The table below lists the formation energy and mean nearest-neighbour distance of 14 crystals that contain ruthenium, calculated with PET-OMat-S in UPET 0.3.1.

```
crystal              formation energy (eV/atom)  mean nearest-neighbour distance (Å)
Tl2Ru (I4_1/amd)                           0.52                                 2.70
Fe2PdRu (Pmmm)                             0.11                                 2.56
Al4Ni2Ru2Mo (P3m1)                        −0.07                                 2.42
MnNi4Pt2Ru (Pmm2)                         −0.08                                 2.57
Nb7Ru (I4/mmm)                            −0.11                                 2.83
ZrRu6Si3Ge3 (P-6m2)                       −0.27                                 2.48
Co3RuSi8 (R-3m)                           −0.40                                 2.32
NiPdRu6Si4 (Pm)                           −0.40                                 2.45
Ta2RuN3 (P-6)                             −0.41                                 2.06
ZrRuN2 (P-3m1)                            −0.46                                 2.23
Al3NiCuRu (P4mm)                          −0.54                                 2.54
Al3Co2Ru (P4/mmm)                         −0.61                                 2.51
Zr3VRuMoSi3 (Pm)                          −0.75                                 2.60
Ti2Al3IrRu4 (P4mm)                        −0.79                                 2.61
```

The formation energy and the mean nearest-neighbour distance show no clear relation in this table. The largest mean nearest-neighbour distance in the table belongs to Nb7Ru, with 2.83 Å. The smallest belongs to Ta2RuN3, with 2.06 Å. Calculations of this kind do not show whether all of these crystals can be made. Some of them exist only on paper.